### Point defects in crystals that contain arsenic and their distance to the site's neighbours and change in volume per atom

Here are 11 point defects in crystals that contain arsenic. The columns show distance to the site's neighbours and change in volume per atom. These are calculated values. The method is PET-OMat-S+D3(BJ), and the program is UPET.

\begin{tabular}{lrrrr}
\hline
crystal & crystal structure & defect & mean distance to neighbours (Å) & change in volume (\%) \\
\hline
GaIn3Sb2As2 & P3m1 & Pb-doped, cell of 32 atoms & 2.84 & 2.05 \\
AlIn2Sb2As & Imm2 & 25\% Se, −4.5\% biaxial strain in the (001) plane & 2.75 & -0.52 \\
In4AsP3 & Amm2 & Sn-doped, cell of 32 atoms & 2.74 & 1.49 \\
GaIn7As8 & Pm & 14.3\% Sn & 2.66 & 1.17 \\
Ga3In2As5 & I-4m2 & Sn-doped, cell of 30 atoms & 2.65 & 1.96 \\
AlGa4As5 & I-4 & Sn-doped, cell of 40 atoms & 2.62 & 1.40 \\
GaInSbAs & Pmm2 & 12.5\% Ge & 2.61 & 0.45 \\
Al2Ga3InAs6 & P3m1 & Cd-doped, cell of 48 atoms & 2.59 & 0.71 \\
GaAlAs2 & P3m1 & 16.7\% Ge & 2.45 & 0.89 \\
Ga7SbAs3P3 & Imm2 & Si-doped, cell of 28 atoms & 2.35 & -0.32 \\
Rb3As5O9 & P31m & Sn-doped, cell of 34 atoms & 2.11 & 5.16 \\
\hline
\end{tabular}

The change in volume per atom and the distance to the site's neighbours show no clear relation in this table. Averages help here. The 7 crystals that contain indium reach a mean distance to the site's neighbours of 2.69 Å. The rest give a mean of 2.38 Å. The top value of the distance to the site's neighbours belongs to Pb-doped GaIn3Sb2As2: 2.84 Å. The bottom value belongs to Sn-doped Rb3As5O9: 2.11 Å.